Table of mean nearest-neighbour distance and density for crystals that contain iridium

For 16 crystals that contain iridium, we calculated the mean nearest-neighbour distance and density with PET-OMAD-S, using UPET. The results are collected in the table. You do not need a calculation for the mean atomic mass: it is determined by the formula alone.

| crystal | mean nearest-neighbour distance (Å) | density (g/cm³) | mean atomic mass (u) |
|---|---|---|---|
| CdAgIrSn (P2_1) | 2.67 | 12.08 | 132.80 |
| IrPb (R-3m) | 2.81 | 17.13 | 199.71 |
| NbIrW2O8 (Cmmm) | 1.99 | 9.69 | 65.07 |
| PtIr3 (Cu3Au type) | 2.72 | 22.48 | 192.94 |
| IrMo (CsCl type) | 2.69 | 15.94 | 144.09 |
| Ti4IrW3Si8 (Pm) | 2.47 | 8.57 | 72.49 |
| RhIr3 (C2/m) | 2.69 | 20.30 | 169.89 |
| TaIrSi (Pnma) | 2.48 | 15.28 | 133.75 |
| Al3Co2Ir (P-3m1) | 2.46 | 8.98 | 65.17 |
| Ga6AgIr (P-6m2) | 2.57 | 8.76 | 89.80 |
| BaHfIr6Si4 (P6/mmm) | 2.54 | 13.52 | 131.79 |
| IrRu3 (Cu3Au type) | 2.67 | 15.21 | 123.86 |
| CuIr3 (Cu3Au type) | 2.68 | 19.59 | 160.05 |
| CoIrSi2 (P2_1) | 2.36 | 10.66 | 76.83 |
| NbIrSi (Pnma) | 2.49 | 11.84 | 104.40 |
| HfTaIr6 (P4/mmm) | 2.73 | 21.16 | 189.09 |

The highest density in the table belongs to PtIr3 and the lowest density to Ti4IrW3Si8. On the whole, the density rises with the mean atomic mass: where the mean atomic mass is higher, the density is mostly higher too. Not every pair fits. Take CdAgIrSn (mean atomic mass 132.80 u, density 12.08 g/cm³) and IrRu3 (mean atomic mass 123.86 u, density 15.21 g/cm³): CdAgIrSn has the higher mean atomic mass, yet its density is lower. Because density equals the mean atomic mass divided by the volume per atom, CdAgIrSn can be less dense than IrRu3 despite its heavier atoms. Its volume per atom is 18.248 Å³, against 13.521 Å³ for IrRu3.